The table lists the density of states near the Fermi level, defect formation energy and maximum shift of a host atom of 11 silicon vacancies, which we calculate with r2SCAN in VASP.

```json
[
  {"crystal": "W2MoSi3Ge3", "crystal structure": "Cm", "defect": "Si vacancy (next to 3 Ge, 2 Mo, 2 Si and 3 W), cell of 26 atoms", "DOS within 0.4 eV of the Fermi level (states/eV per atom)": 0.345, "defect formation energy (eV)": 2.2, "max. shift of a host atom (Å)": 0.154},
  {"crystal": "Si5C3", "crystal structure": "Cm", "defect": "Si vacancy (next to 4 C), cell of 31 atoms", "DOS within 0.4 eV of the Fermi level (states/eV per atom)": 0.089, "defect formation energy (eV)": 4.4, "max. shift of a host atom (Å)": 0.883},
  {"crystal": "NbSi3C4", "crystal structure": "P3m1", "defect": "Si vacancy (site 1 of 3), cell of 31 atoms", "DOS within 0.4 eV of the Fermi level (states/eV per atom)": 0.282, "defect formation energy (eV)": 6.7, "max. shift of a host atom (Å)": 0.301},
  {"crystal": "HfTi3Si8", "crystal structure": "Amm2", "defect": "Si vacancy (next to 2 Hf, 4 Si and 2 Ti), cell of 35 atoms", "DOS within 0.4 eV of the Fermi level (states/eV per atom)": 0.276, "defect formation energy (eV)": 1.3, "max. shift of a host atom (Å)": 0.097},
  {"crystal": "Si3C", "crystal structure": "P3m1", "defect": "Si vacancy (site 1 of 9), cell of 35 atoms", "DOS within 0.4 eV of the Fermi level (states/eV per atom)": 0.140, "defect formation energy (eV)": 0.2, "max. shift of a host atom (Å)": 0.469},
  {"crystal": "HfTi2NbSi8", "crystal structure": "Pm", "defect": "Si vacancy (site 1 of 8), cell of 23 atoms", "DOS within 0.4 eV of the Fermi level (states/eV per atom)": 0.254, "defect formation energy (eV)": 0.3, "max. shift of a host atom (Å)": 0.402},
  {"crystal": "Li2Si", "crystal structure": "R-3m", "defect": "Si vacancy, cell of 23 atoms", "DOS within 0.4 eV of the Fermi level (states/eV per atom)": 0.251, "defect formation energy (eV)": 1.2, "max. shift of a host atom (Å)": 0.592},
  {"crystal": "Si4Ge3C", "crystal structure": "R3m", "defect": "Si vacancy (site 2 of 4), cell of 31 atoms", "DOS within 0.4 eV of the Fermi level (states/eV per atom)": 0.170, "defect formation energy (eV)": 1.4, "max. shift of a host atom (Å)": 0.499},
  {"crystal": "W4Si7Ge", "crystal structure": "Amm2", "defect": "Si vacancy (site 5 of 5), cell of 23 atoms", "DOS within 0.4 eV of the Fermi level (states/eV per atom)": 0.301, "defect formation energy (eV)": 2.7, "max. shift of a host atom (Å)": 0.137},
  {"crystal": "Si4Ge3Sn", "crystal structure": "P3m1", "defect": "Si vacancy (next to 4 Si), cell of 31 atoms", "DOS within 0.4 eV of the Fermi level (states/eV per atom)": 0.176, "defect formation energy (eV)": 2.8, "max. shift of a host atom (Å)": 2.000},
  {"crystal": "Cd3Os4Si3", "crystal structure": "C2/m", "defect": "Si vacancy (next to 2 Cd, 5 Os and 5 Si), cell of 29 atoms", "DOS within 0.4 eV of the Fermi level (states/eV per atom)": 0.622, "defect formation energy (eV)": 2.4, "max. shift of a host atom (Å)": 0.363}
]
```

- Among the crystals, the Si vacancy in Si4Ge3Sn reaches the largest maximum shift of a host atom with 2.000 Å, while the Si vacancy in HfTi3Si8 shows the smallest maximum shift of a host atom with 0.097 Å.
- The density of states near the Fermi level and the maximum shift of a host atom tend to run in opposite directions: where the density of states near the Fermi level is higher, the maximum shift of a host atom is usually smaller.
- A case that does not fit is the comparison of the Si vacancy in Cd3Os4Si3 (density of states near the Fermi level 0.622 states/eV per atom, maximum shift of a host atom 0.363 Å) with the Si vacancy in HfTi3Si8 (density of states near the Fermi level 0.276 states/eV per atom, maximum shift of a host atom 0.097 Å), where the higher density of states near the Fermi level is accompanied by a larger maximum shift of a host atom.
- The Si vacancy in Li2Si and the Si vacancy in Si3C contradict the tendency too. The density of states near the Fermi level is 0.251 states/eV per atom for the Si vacancy in Li2Si and 0.140 states/eV per atom for the Si vacancy in Si3C, so the Si vacancy in Li2Si has the higher density of states near the Fermi level, yet the maximum shift of a host atom of the Si vacancy in Li2Si, at 0.592 Å, is larger than the value of 0.469 Å for the Si vacancy in Si3C.

We treat all defects as neutral and compute their energies for atoms exchanged with the pure elements.